Results for crystals of space group R-3c: lattice parameter a, band gap and formation energy

The table lists the lattice parameter a, band gap and formation energy of 6 crystals of space group R-3c, calculated with vdW-DF-cx in SIESTA.

```
crystal  a (Å)  band gap (eV)  formation energy (eV/atom)
CsSrF3   6.753           6.60                       -3.71
LaAlO3   5.377           3.84                       -3.56
LaGaO3   5.561           3.48                       -2.93
AlBiO3   5.392           2.35                       -2.25
YAlO3    5.277           5.04                       -3.70
AlInO3   5.215           1.99                       -2.52
```

Of the crystals in the table, CsSrF3 has the largest band gap, 6.60 eV, and AlInO3 the smallest band gap, 1.99 eV. The formation energy and the band gap mostly move in opposite directions: crystals with a higher formation energy usually show a smaller band gap. AlBiO3 and AlInO3 depart from this pattern. The formation energy is higher for AlBiO3 (-2.25 eV/atom) than for AlInO3 (-2.52 eV/atom), yet the band gap of AlBiO3, at 2.35 eV, is larger than the 1.99 eV found for AlInO3.